Formation energy, mean nearest-neighbour distance and density for a set of crystals of three elements

For 9 crystals of three elements we calculated the formation energy, mean nearest-neighbour distance and density with PBEsol, running Quantum ESPRESSO 7.5, and the results are summarised below. The mean atomic mass is not a calculated result but follows from the formula.

```
crystal	structure	mean atomic mass (u)	formation energy (eV/atom)	mean nearest-neighbour distance (Å)	density (g/cm³)
SiGe3C	R3m	52	0.4664	2.16	4.83
CdSnSe2	P-4m2	97	-0.2920	2.71	5.00
TiFeO3	Cmcm	30	-2.1728	1.99	5.30
BaGeO3	P6_3mc	52	-2.2619	2.09	6.08
Pb4SeS3	I4/mmm	125	-0.5516	2.96	7.91
Au2IO3	R-3m	95	0.0501	2.21	9.27
Ta3RuO8	R-3	64	-2.2418	2.02	10.32
HfCo2Si	P4/mmm	81	-0.4965	2.46	10.81
YPt6B2	P6/mmm	142	-0.6777	2.23	14.72
```

- Of these crystals, Pb4SeS3 has the largest mean nearest-neighbour distance, at 2.96 Å, whilst TiFeO3 has the smallest mean nearest-neighbour distance, at 1.99 Å.
- In most cases a crystal with a higher mean atomic mass also has a larger mean nearest-neighbour distance.
- The tendency does not hold for YPt6B2 against CdSnSe2: the mean atomic mass is higher for YPt6B2 (142 u against 97 u), whereas its mean nearest-neighbour distance is smaller (2.23 Å against 2.71 Å).